# Crystals of space group Cm: computed density and formation energy

The table lists density and formation energy for 15 crystals of space group Cm, calculated at the PET-OMAD-S level with UPET. Unlike the other columns, the mean atomic mass follows directly from the formula.

```
crystal      density (g/cm³)  formation energy (eV/atom)  mean atomic mass (u)
Si8Ge3C                 3.19                      0.2452                    38
AlGaS3                  3.41                     −0.8453                    39
Al5As3P2                3.20                     −0.4832                    42
Zn6TeS5                 4.58                     −0.7187                    57
GaIn4BP6                4.61                     −0.1074                    60
SiSn2C                  5.38                      0.5530                    69
Nb2AsP                  7.39                     −0.9214                    73
Al2InBiP2               4.83                     −0.2102                    73
TaNb2VC2                9.40                     −0.5386                    74
Ti2Ta4WC7              12.22                     −0.6926                    78
Sc4AlInSb6              4.32                     −0.2654                    88
AlGaIn8As10             5.41                     −0.2243                    88
AlIn3Sb4                5.39                     −0.0790                   107
AlGa3Bi3P               6.54                      0.0003                   112
CdPbTe2                 7.96                     −0.3136                   144
```

Ti2Ta4WC7 has the highest density in the table (12.22 g/cm³), and Si8Ge3C has the lowest density (3.19 g/cm³). Where the density is higher, the mean atomic mass is mostly higher too. Compare SiSn2C with Sc4AlInSb6: the density is 5.38 g/cm³ against 4.32 g/cm³, while the mean atomic mass is 69 u against 88 u, so the mean atomic mass of SiSn2C is lower despite its higher density. Sc4AlInSb6 has heavier atoms than SiSn2C, yet it is less dense. Its volume per atom of 33.7 Å³, against 21.4 Å³ for SiSn2C, explains this, because density is mean atomic mass divided by volume per atom. TaNb2VC2 and AlIn3Sb4 likewise break the trend. The density of TaNb2VC2 is higher, at 9.40 g/cm³ compared with 5.39 g/cm³, whereas its mean atomic mass is lower: 74 u against 107 u for AlIn3Sb4. More room per atom makes AlIn3Sb4 less dense than TaNb2VC2 even though its atoms are heavier. The volumes per atom are 33.1 Å³ and 13.0 Å³, and density is the mean atomic mass divided by the volume per atom.

Not every crystal listed here has necessarily been made. Some are known only from calculations, which cannot show whether synthesis is possible.